Crystals of space group C2 that contain oxygen and their formation energy and density

This table collects formation energy and density for 12 crystals of space group C2 that contain oxygen, each calculated with MACE-MPA-0 in MACE.

```json
[
  {"crystal": "LuYTa2O8", "formation energy (eV/atom)": -3.44, "density (g/cm³)": 8.463},
  {"crystal": "Au2SbAsO8", "formation energy (eV/atom)": -0.85, "density (g/cm³)": 5.540},
  {"crystal": "TiSn2O6", "formation energy (eV/atom)": -2.17, "density (g/cm³)": 5.328},
  {"crystal": "AuB3O6", "formation energy (eV/atom)": -1.86, "density (g/cm³)": 4.384},
  {"crystal": "NaGaSiGeO6", "formation energy (eV/atom)": -2.26, "density (g/cm³)": 4.189},
  {"crystal": "Cu4SiCO6", "formation energy (eV/atom)": -1.16, "density (g/cm³)": 3.636},
  {"crystal": "Si2SnO6", "formation energy (eV/atom)": -2.47, "density (g/cm³)": 3.355},
  {"crystal": "TiGe2O6", "formation energy (eV/atom)": -2.26, "density (g/cm³)": 3.266},
  {"crystal": "SiGeS2O2", "formation energy (eV/atom)": -1.35, "density (g/cm³)": 2.825},
  {"crystal": "TiSi2CO8", "formation energy (eV/atom)": -2.44, "density (g/cm³)": 2.642},
  {"crystal": "TiSi2O6", "formation energy (eV/atom)": -3.03, "density (g/cm³)": 2.424},
  {"crystal": "Si3C2O10", "formation energy (eV/atom)": -2.13, "density (g/cm³)": 1.899}
]
```

The density is highest for LuYTa2O8 and lowest for Si3C2O10, at 8.463 g/cm³ and 1.899 g/cm³ respectively. In this table, formation energy and density show no clear relation.